Volume per atom, density of states near the Fermi level, density and Fermi velocity for a set of crystals that contain carbon

We report calculated volume per atom, density of states near the Fermi level, density and Fermi velocity for 8 crystals that contain carbon. Calculations used MS2 in GPAW.

| crystal | volume per atom (Å³) | DOS within 0.2 eV of the Fermi level (states/eV per atom) | density (g/cm³) | mean Fermi velocity (×10⁵ m/s) |
|---|---|---|---|---|
| WC (NiAs type) | 10.4 | 0.27 | 15.694 | 4.258 |
| Sn2C (antifluorite) | 20.4 | 0.28 | 6.783 | 7.449 |
| TaC (zinc blende) | 13.8 | 0.35 | 11.579 | 7.152 |
| NbC (rock salt) | 11.1 | 0.35 | 7.838 | 8.407 |
| SnC (rock salt) | 13.2 | 0.38 | 8.210 | 6.466 |
| TaVC2 (P-6m2) | 10.0 | 0.45 | 10.615 | 4.011 |
| Cu2C (antifluorite) | 10.0 | 0.49 | 7.708 | 6.809 |
| RuWCN (Pmm2) | 10.0 | 0.63 | 12.907 | 3.137 |

A higher density is mostly accompanied by a lower Fermi velocity. Compared with SnC, TaC has a higher density (11.579 g/cm³ against 8.210 g/cm³), while its Fermi velocity is higher (7.152 ×10⁵ m/s against 6.466 ×10⁵ m/s). WC has the highest density in the table (15.694 g/cm³), and Sn2C has the lowest density (6.783 g/cm³).